Crystals of three elements: mean nearest-neighbour distance and minimum direct gap

For 8 crystals of three elements, the mean nearest-neighbour distance and minimum direct gap were calculated with rMS-RPBEl in VASP and are given below.

| crystal | mean nearest-neighbour distance (Å) | minimum direct gap (eV) |
|---|---|---|
| MgBi2O6 (C2/m) | 2.06 | 0.3 |
| In2BP3 (Imm2) | 2.20 | 0.9 |
| Ga2AsP (P-4m2) | 2.41 | 1.2 |
| BaSnO3 (cubic perovskite) | 2.26 | 1.3 |
| Al2BP3 (Imm2) | 2.13 | 1.5 |
| GaAgO2 (R-3m) | 2.04 | 1.9 |
| ScBN2 (P3m1) | 1.70 | 2.4 |
| AlBN2 (P3m1) | 1.65 | 5.2 |

In the table, AlBN2 has the smallest mean nearest-neighbour distance, 1.65 Å, and Ga2AsP the largest, 2.41 Å. Minimum direct gap and mean nearest-neighbour distance mostly move in opposite directions in this set. The trend does not hold for BaSnO3 compared with MgBi2O6. With a minimum direct gap of 1.3 eV against 0.3 eV, BaSnO3 still has the larger mean nearest-neighbour distance, 2.26 Å against 2.06 Å.